# Change in volume per atom and density of states near the Fermi level in a set of point defects in crystals that contain lithium

Listed here are 13 point defects in crystals that contain lithium with their change in volume per atom and density of states near the Fermi level, calculated at the r2SCAN level using VASP 6.6.1.

```
crystal     crystal structure                                           defect  change in volume (%)  DOS within 0.4 eV of the Fermi level (states/eV per atom)
LiAl2Pd               Heusler                       Ag-doped, cell of 32 atoms                  1.15                                                      0.204
Ba2LiOsO6               Fm-3m                                          16.7% S                 14.08                                                      0.548
Li2AgP               P6_3/mmc                                         6.25% Cd                  1.69                                                      0.082
LiMgPdSn                F-43m                                           25% In                  1.90                                                      0.235
LiZnSb                 P4/nmm  25% Ge, +0.5% biaxial strain in the (100) plane                 -3.63                                                      0.188
Li2Si                    R-3m                                         6.25% Ag                  0.88                                                      0.184
LiZn3                P6_3/mmc                                         16.7% Ag                  3.51                                                      0.257
CaLi2ZrAs4               P4mm                                           25% Mg                  2.02                                                      0.235
Li2InAg                 F-43m                       Cu-doped, cell of 32 atoms                 -1.39                                                      0.323
LiC6                   P6/mmm                                          5.56% B                  2.48                                                      0.144
Na5Li3                  Im-3m                       Hf-doped, cell of 32 atoms                 -4.24                                                      0.546
Li5Tl2                   R-3m                       Ag-doped, cell of 28 atoms                 -1.55                                                      0.327
LiCo6P4                 P-6m2                                         12.5% Te                  5.53                                                      0.586
```

At 0.586 states/eV per atom, the density of states near the Fermi level of LiCo6P4 with 12.5% Te is the highest in the set. The lowest density of states near the Fermi level belongs to Li2AgP with 6.25% Cd, with 0.082 states/eV per atom. No clear trend links the densities of states near the Fermi level in the table to the changes in volume per atom. A similar density of states near the Fermi level need not mean a similar change in volume per atom. Ba2LiOsO6 with 16.7% S and Hf-doped Na5Li3 have densities of states near the Fermi level of 0.548 states/eV per atom and 0.546 states/eV per atom, but changes in volume per atom of 14.08 % and -4.24 %.